# Crystals that contain carbon: calculated maximum zone-centre phonon frequency without LO shift and bulk modulus

The values in the table below are the maximum zone-centre phonon frequency without LO shift and bulk modulus of 10 crystals that contain carbon, calculated with LDA using VASP. The mean atomic mass follows from the formula of each crystal and is not one of the calculated results.

| crystal | structure | max. phonon at Γ, no LO shift (cm⁻¹) | bulk modulus (GPa) | mean atomic mass (u) |
|---|---|---|---|---|
| Si2CO6 | C2 | 1182.19 | 83.8 | 18.2 |
| ScCd3C | Pm-3m | 404.55 | 84.7 | 78.8 |
| YAg3C | Pm-3m | 441.76 | 130.3 | 84.9 |
| Si3C | P-4m2 | 632.76 | 132.6 | 24.1 |
| Si7PbC8 | P3m1 | 949.11 | 205.8 | 31.2 |
| TiSi2C3 | I-4m2 | 831.72 | 206.5 | 23.3 |
| TaSi2C3 | I-4m2 | 800.60 | 217.9 | 45.5 |
| SiC | P6_3mc | 918.04 | 228.0 | 20.0 |
| HfTi2CN2 | P-3m1 | 641.33 | 284.3 | 52.4 |
| TaNbC2 | P-6m2 | 706.26 | 310.1 | 74.5 |

I looked for a link between the bulk modulus and the mean atomic mass, but within this table there is none that stands out. Si2CO6 and ScCd3C have nearly the same bulk modulus, 83.8 GPa and 84.7 GPa, yet their mean atomic masses differ clearly, at 18.2 u and 78.8 u. The highest bulk modulus belongs to TaNbC2 and the lowest bulk modulus belongs to Si2CO6, with values of 310.1 GPa and 83.8 GPa.